Calculated values of the product of resistivity and mean free path, Drude plasma energy and volume per atom are reported for 9 crystals that contain yttrium. The unnamed code was used throughout, with PBEsol as the method.

| crystal | structure | resistivity × mean free path (×10⁻¹⁶ Ω m²) | Drude plasma energy (eV) | volume per atom (Å³) |
|---|---|---|---|---|
| Y3Sb2S | P-3m1 | 27.6 | 3.35 | 25.7 |
| YRh3B | Pm-3m | 11.9 | 3.85 | 14.3 |
| YSi2 | I4/mmm | 14.0 | 5.49 | 20.8 |
| Lu2Y2O | P4/mmm | 13.1 | 3.54 | 22.3 |
| YNi2Si2 | I4/mmm | 9.8 | 5.02 | 14.6 |
| YHfN2 | R-3m | 11.6 | 6.42 | 12.6 |
| YPt2 | cubic Laves | 17.0 | 3.71 | 18.3 |
| YMg | CsCl type | 11.3 | 3.79 | 26.6 |
| YZn | CsCl type | 10.0 | 4.17 | 21.8 |

A tendency for the volume per atom to be smaller in crystals whose Drude plasma energy is higher can be seen in the table. Contrary to this tendency, YSi2 has a higher Drude plasma energy than YRh3B (5.49 eV against 3.85 eV), while its volume per atom is larger (20.8 Å³ against 14.3 Å³). A similar Drude plasma energy does not imply a similar volume per atom, as shown by YRh3B (3.85 eV, 14.3 Å³) and YMg (3.79 eV, 26.6 Å³). Of all entries, YMg shows the largest volume per atom (26.6 Å³) and YHfN2 the smallest (12.6 Å³).